### Calculated values of lattice parameter c and shear modulus for a set of crystals of space group Imma

This table collects 7 crystals of space group Imma. Their lattice parameter c and shear modulus were calculated with VASP at the r2SCAN level. No calculation was needed for the mean atomic mass, because it is set by the formula of each crystal.

| crystal | c (Å) | mean atomic mass (u) | shear modulus (GPa) |
|---|---|---|---|
| BaPbO3 | 6.1281 | 78.51 | 41.7 |
| SnSO | 9.0955 | 55.59 | 41.6 |
| Cd2SnO4 | 9.5035 | 58.22 | 41.4 |
| Ca3SiS | 7.2733 | 36.08 | 17.8 |
| VRu | 8.5826 | 76.01 | 118.8 |
| Ca3SiSe | 7.3205 | 45.46 | 13.7 |
| SrPbO3 | 5.9930 | 68.56 | 48.0 |

Among the crystals in the table, VRu has the highest shear modulus at 118.8 GPa, and Ca3SiSe has the lowest at 13.7 GPa. As a rule of thumb for this set, the higher the shear modulus, the higher the mean atomic mass, with some exceptions. One exception is SnSO. Its shear modulus is higher than that of Cd2SnO4 (41.6 GPa against 41.4 GPa), yet its mean atomic mass is lower (55.59 u against 58.22 u).